This table collects SevenNet-l3i5 results for the formation energy, maximum zone-centre phonon frequency without LO shift and minimum optical phonon frequency of 10 crystals of space group P-6m2. I performed the calculations with SevenNet.

```
crystal,formation energy (eV/atom),"max. phonon at Γ, no LO shift (cm⁻¹)",min. optical phonon at Γ (cm⁻¹)
CoCu7,0.05,272.56,110
Al2Co3Ni3,-0.30,338.36,82
TaMnFe4,-0.11,385.71,55
FeNiPt2,-0.02,226.60,54
Eu2Sc2As2C,-0.66,479.35,46
Zr3Ta2C5,-0.18,709.20,23
ZrCo6Si3Ge3,-0.46,424.55,-37
YGaRu3Bi,-0.08,233.50,-48
Al3Cu3Ag2,0.04,377.59,-110
Sc2AlBiO6,-2.54,824.00,-217
```

Of all entries, CoCu7 has the highest formation energy (0.05 eV/atom) and Sc2AlBiO6 the lowest (-2.54 eV/atom). I observe a tendency for the maximum zone-centre phonon frequency without LO shift to decrease as the formation energy increases, with some exceptions. An exception is found for CoCu7 and FeNiPt2: the formation energy of CoCu7 is higher (0.05 eV/atom against -0.02 eV/atom), yet its maximum zone-centre phonon frequency without LO shift is higher (272.56 cm⁻¹ against 226.60 cm⁻¹). Where a phonon frequency in this table is negative, it represents an imaginary mode. I take this as evidence that the structure is not stable in this form. These calculations do not show whether all of these crystals can be made, and some of them exist only on paper.